## Results table: volume per atom, minimum optical phonon frequency and maximum zone-centre phonon frequency without LO shift of crystals of three elements

Below are 8 crystals of three elements with their volume per atom, minimum optical phonon frequency and maximum zone-centre phonon frequency without LO shift, as calculated using VASP with r2SCAN.

```
crystal   structure  volume per atom (Å³)  min. optical phonon at Γ (cm⁻¹)  max. phonon at Γ, no LO shift (cm⁻¹)
InTlTe2      I4/mcm                 34.11                            15.48                                186.11
RbAu3Se2      P-3m1                 29.68                            35.00                                242.13
HgCdSe2         R3m                 29.30                            24.39                                180.43
SnPbSe2        R-3m                 28.39                           -31.32                                142.08
CdHgS2          R3m                 25.80                            28.50                                291.00
YInN2         P-3m1                 13.66                            63.79                                596.36
LuInN2     I4_1/amd                 13.13                           117.74                                511.67
MoSiC2        P-4m2                 11.75                           213.55                                707.64
```

At the top of the volume per atom range sits InTlTe2 with 34.11 Å³. At the bottom is MoSiC2 with 11.75 Å³. Crystals with a higher minimum optical phonon frequency mostly have a smaller volume per atom, though not in every case.

Against the tendency, RbAu3Se2 shows a higher minimum optical phonon frequency than SnPbSe2 (35.00 cm⁻¹ vs. -31.32 cm⁻¹), while its volume per atom is larger (29.68 Å³ vs. 28.39 Å³). For the 3 entries that contain selenium, the mean volume per atom comes to 29.12 Å³. For the rest it is 19.69 Å³. Per the usual convention, the table gives imaginary phonon frequencies as negative numbers. Should any appear for a structure, that structure is unstable in the form listed.